### Calculated band gaps for crystals that contain rubidium

Calculations with r2SCAN in VASP 6.6.1 supplied the band gaps for the 10 crystals that contain rubidium listed here. The crystal structures used here had previously been relaxed with PBE. Unlike the other columns, the mean atomic mass was not calculated but derived from each formula.

| crystal | band gap (eV) | mean atomic mass (u) |
|---|---|---|
| Rb2MnAuCl6 (P-3m1) | 0.0 | 63.6 |
| Rb2Sn2H5Br (P4/mmm) | 0.0 | 49.3 |
| RbLaRu2O6 (P4/mmm) | 0.0 | 52.3 |
| RbScCuN2 (P-4m2) | 0.0 | 44.4 |
| RbTlBi2O4 (C2) | 2.2 | 96.5 |
| Rb2Zr2O5 (P4/mmm) | 2.2 | 48.2 |
| RbAgGeF6 (P3m1) | 3.4 | 42.2 |
| Rb2ScInF6 (Fm-3m) | 4.2 | 44.5 |
| Cs4RbBr2Cl3 (P4/mmm) | 5.1 | 88.3 |
| RbF (rock salt) | 6.1 | 52.2 |

The mean atomic mass does not appear to follow the band gap in any recognisable way here. The 3 crystals that contain fluorine have a mean band gap of 4.6 eV, the others one of 1.4 eV.